Values of maximum zone-centre phonon frequency without LO shift, mean nearest-neighbour distance and bulk modulus in a set of crystals of space group C2/m that contain sulfur

The table lists the maximum zone-centre phonon frequency without LO shift, mean nearest-neighbour distance and bulk modulus of 13 crystals of space group C2/m that contain sulfur, calculated with SevenNet-l3i5 in SevenNet 0.13.0.

| crystal | max. phonon at Γ, no LO shift (cm⁻¹) | mean nearest-neighbour distance (Å) | bulk modulus (GPa) |
|---|---|---|---|
| Sr2MgB2S6 | 864.89 | 2.105 | 39.23 |
| Sr2PtSO6 | 724.00 | 1.903 | 72.99 |
| Y2Si2S7 | 544.84 | 2.238 | 53.33 |
| HfSi3S8 | 490.12 | 2.289 | 62.38 |
| YTaPb2S6 | 408.66 | 2.573 | 63.39 |
| ScTaPb2S6 | 404.44 | 2.559 | 66.05 |
| TaPb2BiS6 | 390.75 | 2.572 | 53.25 |
| TaPb2AsS6 | 389.95 | 2.556 | 61.29 |
| TaPb2SbS6 | 377.56 | 2.569 | 52.94 |
| Zr3Hf2S10 | 356.77 | 2.573 | 103.90 |
| Ba2PbBiS6 | 254.53 | 2.752 | 47.73 |
| Hg4SeS3 | 213.62 | 2.767 | 65.10 |
| Pb7Se2S5 | 207.82 | 3.011 | 50.24 |

The bulk modulus is highest for Zr3Hf2S10, at 103.90 GPa, and lowest for Sr2MgB2S6, at 39.23 GPa. The values of bulk modulus scatter without a clear dependence on mean nearest-neighbour distance.

TaPb2SbS6 and Zr3Hf2S10 nearly match in mean nearest-neighbour distance (2.569 Å, 2.573 Å) but not in bulk modulus (52.94 GPa, 103.90 GPa). Here the bulk modulus does not rise or fall monotonically along the group: TaPb2AsS6 61.29 GPa, TaPb2SbS6 52.94 GPa, TaPb2BiS6 53.25 GPa.